**Band gap, lattice parameter a and formation energy for a set of crystals of space group R-3 that contain oxygen**

The following values of the band gap, lattice parameter a and formation energy refer to 17 crystals of space group R-3 that contain oxygen and were obtained from vdW-DF-C09 calculations performed with SIESTA.

| crystal | band gap (eV) | a (Å) | formation energy (eV/atom) |
|---|---|---|---|
| BaBiO3 | 0.0 | 6.251 | -2.14 |
| Ba2LaSbO6 | 3.5 | 6.162 | -2.94 |
| Ba2LaTaO6 | 3.6 | 6.137 | -3.52 |
| Ba2BiSbO6 | 1.6 | 6.137 | -2.34 |
| Ba2TaBiO6 | 2.5 | 6.101 | -2.95 |
| BaSbO3 | 0.4 | 6.054 | -2.33 |
| TiFeBi2O6 | 0.0 | 5.683 | -1.89 |
| ScFeBi2O6 | 0.5 | 5.668 | -1.94 |
| MnFeBi2O6 | 0.0 | 5.569 | -1.52 |
| La2ScAlO6 | 4.3 | 5.566 | -3.76 |
| Na2NbSbO6 | 2.1 | 5.522 | -2.25 |
| Y2ScAlO6 | 4.4 | 5.472 | -3.73 |
| Li2TaSbO6 | 2.6 | 5.206 | -2.33 |
| Li2NbSbO6 | 2.4 | 5.190 | -2.26 |
| Li2TaNbO6 | 2.7 | 5.190 | -2.88 |
| Li2VSbO6 | 1.6 | 5.044 | -2.09 |
| Li2SbPO6 | 2.0 | 4.929 | -1.87 |

The values of the lattice parameter a and of the formation energy appear largely unrelated in the present selection. With almost equal lattice parameter a, namely 5.522 Å for Na2NbSbO6 and 5.472 Å for Y2ScAlO6, the two crystals nevertheless show a clear difference in formation energy: -2.25 eV/atom and -3.73 eV/atom. The lattice parameter a ranges from 4.929 Å for Li2SbPO6 to 6.251 Å for BaBiO3.

Whether each of these crystals can actually be synthesized is not shown by such calculations. Some are known only as hypothetical structures.